Listed below are the effective electron mass and band gap of 15 crystals that contain aluminium. The numbers come from calculations with optB86b-vdW as the method and VASP 6.6.1 as the code. Before these calculations, the crystal structures had been relaxed with r2SCAN. Mean atomic masses were worked out from the formulas and do not depend on the method of calculation.

```
crystal      structure  electron mass (mₑ)  band gap (eV)  mean atomic mass (u)
AlIn3N4             Pm                0.07          0.392                  53.4
AlIn2As2P         Imm2                0.05          0.501                  72.9
Al2BAsP2         I-4m2                0.33          0.762                  33.6
ScAlN2              Cm                0.36          0.775                  25.0
Al3In2As3P2        R3m                0.09          0.902                  59.7
Sc3AlN4             Pm                0.57          0.988                  27.2
Sc3Al2InN6          Cm                0.55          1.263                  32.3
Sc3AlIn2N6          Cm                0.51          1.402                  39.6
MgAl2SnO6          R32                0.33          1.727                  29.3
Y3AlN4              Pm                0.34          1.802                  43.7
ZnAlGaSe4          I-4                0.16          1.927                  68.3
BaHfAl2O6       P4/mmm                0.56          2.098                  46.6
Ga3AlN4             Pm                0.21          2.450                  36.5
ScAlO3            Imma                1.61          3.490                  24.0
YScAl2O6          Imm2                1.42          3.816                  28.4
```

The effective electron mass spans from 0.05 mₑ for AlIn2As2P to 1.61 mₑ for ScAlO3. Crystals with a larger effective electron mass tend to have a lower mean atomic mass. Compare BaHfAl2O6 with MgAl2SnO6: although BaHfAl2O6 has the larger effective electron mass, 0.56 mₑ as opposed to 0.33 mₑ, its mean atomic mass (46.6 u) is higher than that of MgAl2SnO6 (29.3 u). A mean effective electron mass of 0.98 mₑ is found for the 4 crystals that contain oxygen, compared with 0.29 mₑ for all others.